Crystals of space group P4/nmm: calculated volume per atom, band gap and density

For 6 crystals of space group P4/nmm, the volume per atom, band gap and density were computed with optB88-vdW. The program used was SIESTA 5.4.2. The table summarises the results.

```
crystal  volume per atom (Å³)  band gap (eV)  density (g/cm³)
TaAg                    18.06          0.000             13.3
BaIF                    29.22          4.246              5.4
BaBrF                   25.71          5.226              5.1
BaClF                   23.64          5.828              4.5
NaZnGe                  20.14          0.000              4.4
CaGeBN                  14.46          0.000              3.9
```

The series BaClF 5.828 eV, BaBrF 5.226 eV, BaIF 4.246 eV is instructive. Only one element changes, moving down a group of the periodic table, and the band gap falls at every step. The table suggests a connection between volume per atom and band gap. Crystals with a larger volume per atom usually show a larger band gap as well. The trend does not hold for BaIF and BaClF. Although the volume per atom of BaIF is larger (29.22 Å³ compared with 23.64 Å³), its band gap of 4.246 eV is smaller than the 5.828 eV of BaClF. It is useful to divide the table into two groups. For the 3 crystals that contain fluorine, the mean band gap is 5.100 eV. For the other crystals it is 0.000 eV.